Results for crystals of two elements: bulk moduli

The following values of bulk moduli were obtained from r2SCAN calculations in the unnamed code for 10 crystals of two elements. Unlike the other columns, the mean atomic mass is not calculated but taken from the formula.

| crystal | structure | mean atomic mass (u) | bulk modulus (GPa) |
|---|---|---|---|
| BC5 | I-4m2 | 11.81 | 392 |
| BeF2 | P3_121 | 15.67 | 24 |
| Li2Se | antifluorite | 30.95 | 35 |
| ZrB2 | AlB2 type | 37.61 | 242 |
| MgCu2 | Fd-3m | 50.47 | 104 |
| ScPd | CsCl type | 75.69 | 121 |
| YCu | CsCl type | 76.23 | 75 |
| PbF2 | fluorite | 81.73 | 78 |
| MoRu3 | P6_3/mmc | 99.79 | 319 |
| RuIr | R-3m | 146.64 | 358 |

Of all crystals listed, BC5 has the highest bulk modulus (392 GPa), while BeF2 has the lowest (24 GPa). The mean atomic mass and the bulk modulus show no clear relation in this table.